The band gaps of crystals that contain oxygen

Using LDA in GPAW, we calculated the band gaps of 16 crystals that contain oxygen, and the results are collected in the table below. Each structure had first been relaxed with PBEsol, a separate method from that used for the calculations themselves. Unlike the other columns, the mean atomic mass was not calculated but simply read off the chemical formula.

```
crystal,structure,band gap (eV),mean atomic mass (u)
IrO2,rutile,0.0,74.74
Ba2NbBiO6,Pmm2,1.3,67.25
Hf3SnO8,P3m1,3.8,65.18
CdO,rock salt,0.0,64.20
Ta2O5,Pmmn,2.1,63.13
Ta2O5,Cmmm,2.0,63.13
YAgO2,P6_3/mmc,2.6,57.19
MgCdSn2O6,R3,1.7,47.01
TiNb2WO8,Pm,0.0,45.46
AlInCdO4,R3m,1.0,45.46
LuYAl2O6,Fm-3m,2.9,41.38
SrLi2TaNbO7,I4mm,1.6,40.61
GeO2,fluorite,0.0,34.88
AlGaO3,Pmn2_1,2.5,28.94
LiNiO2,R-3m,0.0,24.41
TiSi3O8,Cmmm,1.7,21.68
```

The mean atomic mass and the band gap show no clear relation to each other here. It is typical for band gaps from LDA to fall short of measured values.